**Results for crystals that contain aluminium: maximum zone-centre phonon frequency without LO shift and band gap**

We calculated maximum zone-centre phonon frequency without LO shift and band gap for 10 crystals that contain aluminium with PBEsol+D3(BJ) in GPAW, and the results are collected in the table below.

| crystal | structure | max. phonon at Γ, no LO shift (cm⁻¹) | band gap (eV) |
|---|---|---|---|
| GaAl3N4 | P-4m2 | 828.1 | 3.154 |
| GaAl3N4 | P-43m | 716.1 | 3.341 |
| Al2GaP3 | P3m1 | 454.7 | 1.393 |
| Al2AsP | Pmn2_1 | 440.2 | 1.194 |
| Al2SbP | P-4m2 | 402.3 | 0.506 |
| Al2Se2BrCl | Pmm2 | 395.5 | 1.061 |
| LiAl | Fd-3m | 394.0 | 0.000 |
| Al2GaAs3 | I-4m2 | 393.6 | 1.302 |
| AlInSbP | Pmm2 | 389.7 | 0.378 |
| InAlSb2 | P-4m2 | 318.5 | 0.754 |

GaAl3N4 (P-43m) comes out on top for band gap with 3.341 eV, while LiAl sits at the bottom with 0.000 eV. In most cases a higher maximum zone-centre phonon frequency without LO shift goes along with a larger band gap. Compare Al2SbP with Al2GaAs3: Al2SbP has the higher maximum zone-centre phonon frequency without LO shift, 402.3 cm⁻¹ against 393.6 cm⁻¹, and still its band gap is smaller, 0.506 eV against 1.302 eV. Likewise, LiAl has a higher maximum zone-centre phonon frequency without LO shift than InAlSb2 (394.0 cm⁻¹ against 318.5 cm⁻¹), but a band gap that is smaller (0.000 eV against 0.754 eV). If we split the table, the 4 crystals that contain gallium come to 2.297 eV on average for band gap, and the remaining ones to 0.649 eV.